### Table of Poisson's ratio, bulk modulus and shear modulus for crystals with the Heusler structure

VASP was used to calculate the Poisson's ratio, bulk modulus and shear modulus of 13 crystals with the Heusler structure with PBEsol, and the results were entered in the table.

```json
[
  {"crystal": "TaAlRu2", "Poisson's ratio": 0.271, "bulk modulus (GPa)": 262, "shear modulus (GPa)": 142},
  {"crystal": "Ga2RhRu", "Poisson's ratio": 0.295, "bulk modulus (GPa)": 223, "shear modulus (GPa)": 106},
  {"crystal": "AlFe2W", "Poisson's ratio": 0.368, "bulk modulus (GPa)": 261, "shear modulus (GPa)": 76},
  {"crystal": "FeRu2Pb", "Poisson's ratio": 0.341, "bulk modulus (GPa)": 208, "shear modulus (GPa)": 74},
  {"crystal": "ZnNi2Cu", "Poisson's ratio": 0.345, "bulk modulus (GPa)": 184, "shear modulus (GPa)": 63},
  {"crystal": "TiZnNi2", "Poisson's ratio": 0.358, "bulk modulus (GPa)": 179, "shear modulus (GPa)": 56},
  {"crystal": "Al2CuRh", "Poisson's ratio": 0.353, "bulk modulus (GPa)": 170, "shear modulus (GPa)": 55},
  {"crystal": "AlNi2Mo", "Poisson's ratio": 0.395, "bulk modulus (GPa)": 217, "shear modulus (GPa)": 49},
  {"crystal": "MgInNi2", "Poisson's ratio": 0.341, "bulk modulus (GPa)": 122, "shear modulus (GPa)": 43},
  {"crystal": "LiZn2Ru", "Poisson's ratio": 0.345, "bulk modulus (GPa)": 124, "shear modulus (GPa)": 43},
  {"crystal": "Zn2AgAu", "Poisson's ratio": 0.405, "bulk modulus (GPa)": 130, "shear modulus (GPa)": 26},
  {"crystal": "Li2CdSi", "Poisson's ratio": 0.320, "bulk modulus (GPa)": 49, "shear modulus (GPa)": 20},
  {"crystal": "Cd2AgAu", "Poisson's ratio": 0.421, "bulk modulus (GPa)": 109, "shear modulus (GPa)": 18}
]
```

No crystal in the table exceeded TaAlRu2 in bulk modulus, which came to 262 GPa, and none fell below Li2CdSi, at 49 GPa. A higher shear modulus mostly went together with a higher bulk modulus. The tendency did not hold for ZnNi2Cu and AlNi2Mo. With a higher shear modulus (63 GPa against 49 GPa), ZnNi2Cu nevertheless had the lower bulk modulus of the two (184 GPa against 217 GPa).